**Crystals of space group C2/m: formation energy and volume per atom**

Below are formation energy and volume per atom for 15 crystals of space group C2/m. The values come from PBE calculations run in GPAW.

| crystal | formation energy (eV/atom) | volume per atom (Å³) |
|---|---|---|
| Mg3BiSb | -0.2996 | 27.46 |
| Ge5Sn | 0.0258 | 25.87 |
| MgZnSiSe4 | -0.5050 | 24.39 |
| Mn5CdTe6 | -0.0576 | 23.91 |
| Ge3Sn2S5 | -0.2870 | 22.08 |
| Ti2WSnS8 | -0.8458 | 21.38 |
| CsKCr4As4 | -0.1945 | 20.99 |
| TiMo2SnS8 | -0.6737 | 20.82 |
| K2AuF4 | -1.8903 | 18.49 |
| HfTiO4 | -3.2134 | 13.15 |
| V2Mn2O7 | -2.0196 | 12.67 |
| YSc2N3 | -1.7914 | 12.56 |
| Ta4NbVC4 | -0.6079 | 12.49 |
| Mg2As2O7 | -1.7942 | 12.36 |
| Ti3Ta2NbC6 | -0.8127 | 10.73 |

Mg3BiSb has the largest volume per atom in the table, 27.46 Å³. Ti3Ta2NbC6 has the smallest, 10.73 Å³. As a rule, where the volume per atom is larger, the formation energy is higher too. Against the trend, HfTiO4 has a larger volume per atom than Ti3Ta2NbC6, 13.15 Å³ against 10.73 Å³, and a formation energy that is lower, -3.2134 eV/atom against -0.8127 eV/atom. Averaged over the 3 crystals that contain oxygen, the volume per atom comes to 12.73 Å³. Over the others it comes to 20.10 Å³. Nearly equal volume per atom (12.67 Å³ for V2Mn2O7, 12.49 Å³ for Ta4NbVC4) comes here with clearly different formation energy, -2.0196 eV/atom against -0.6079 eV/atom.